For 6 crystals of three elements, the table lists the effective hole mass, effective electron mass, density and formation energy as computed with PBE. I ran all calculations in Quantum ESPRESSO.

```
crystal,hole mass (mₑ),electron mass (mₑ),density (g/cm³),formation energy (eV/atom)
ZrSiO4 (I4_1/amd),2.493,3.28,4.53,-3.13
MgSiO3 (C2/c),3.582,0.43,2.98,-2.78
Li6HgO4 (P4_2/nmc),2.132,0.54,4.46,-1.54
Zn5Se3S2 (I-4m2),0.274,0.12,4.72,-0.74
Cd3HgS4 (P3m1),0.207,0.07,5.24,-0.51
Zn4CdTe5 (I-4m2),0.169,0.07,5.46,-0.46
```

In general, the density is lower where the effective hole mass is larger, although the trend is not strict. Compare ZrSiO4 and Li6HgO4. The effective hole mass of ZrSiO4 is larger (2.493 mₑ against 2.132 mₑ), but its density is higher (4.53 g/cm³ against 4.46 g/cm³), contrary to the tendency. I find a mean density of 3.99 g/cm³ for the 3 crystals that contain oxygen, and of 5.14 g/cm³ for all others.